### Calculated mean nearest-neighbour distance and density for crystals of space group P-43m that contain antimony

LDA calculations in CP2K gave the mean nearest-neighbour distance and density listed here for 7 crystals of space group P-43m that contain antimony. Unlike the other columns, the mean atomic mass followed directly from the formula.

```
crystal,mean nearest-neighbour distance (Å),density (g/cm³),mean atomic mass (u)
B4Sb3As,2.154,6.1,60.43
Al4Sb3As,2.544,4.2,68.52
In4Sb3As,2.709,5.8,112.44
GaB3Sb4,2.325,6.2,73.65
B4SbP3,2.002,4.2,32.24
Mg3Cu3Sb4,2.652,5.3,75.06
Ga4Sb3As,2.534,5.7,89.89
```

In most pairs of crystals, the one with the larger mean nearest-neighbour distance also had the higher mean atomic mass. Against this tendency, Al4Sb3As had a larger mean nearest-neighbour distance than GaB3Sb4 (2.544 Å and 2.325 Å) but a lower mean atomic mass (68.52 u and 73.65 u). The mean nearest-neighbour distance ranged from 2.002 Å for B4SbP3 to 2.709 Å for In4Sb3As. Down the group (B4Sb3As 2.154 Å, Al4Sb3As 2.544 Å, Ga4Sb3As 2.534 Å, In4Sb3As 2.709 Å), the mean nearest-neighbour distance went up at some steps and down at others.